## Data for crystals of space group Pmm2: calculated density, volume per atom and density of states near the Fermi level

This table collects calculated density, volume per atom and density of states near the Fermi level for 8 crystals of space group Pmm2. The method throughout is PBE, and the program is VASP. The mean atomic mass is not a result of the calculations. It follows directly from the chemical formula. PBE usually gives volumes slightly larger than measured, and so densities slightly too low.

| crystal | mean atomic mass (u) | density (g/cm³) | volume per atom (Å³) | DOS within 0.2 eV of the Fermi level (states/eV per atom) |
|---|---|---|---|---|
| Lu2In3Sn3 | 131.3 | 8.6 | 25.25 | 0.517 |
| ZrHf2Al | 118.8 | 9.4 | 21.05 | 0.902 |
| Al3Ru2W3 | 104.3 | 11.6 | 14.91 | 0.466 |
| RuSnPb2O6 | 73.0 | 8.9 | 13.62 | 0.300 |
| TiVCu2 | 56.5 | 6.9 | 13.57 | 0.800 |
| ZrCo3Si4 | 47.5 | 6.1 | 12.99 | 0.548 |
| Co5Ru3 | 74.7 | 10.4 | 11.92 | 1.190 |
| NbCrW2C4 | 70.1 | 11.3 | 10.31 | 0.387 |

The volume per atom ranges from 10.31 Å³ for NbCrW2C4 to 25.25 Å³ for Lu2In3Sn3. The mean atomic mass and the volume per atom tend to go together here. Where the mean atomic mass is higher, the volume per atom is mostly larger as well. Compare Co5Ru3 with TiVCu2: the mean atomic mass of Co5Ru3 is higher (74.7 u against 56.5 u), while its volume per atom is smaller (11.92 Å³ against 13.57 Å³). This runs against the tendency.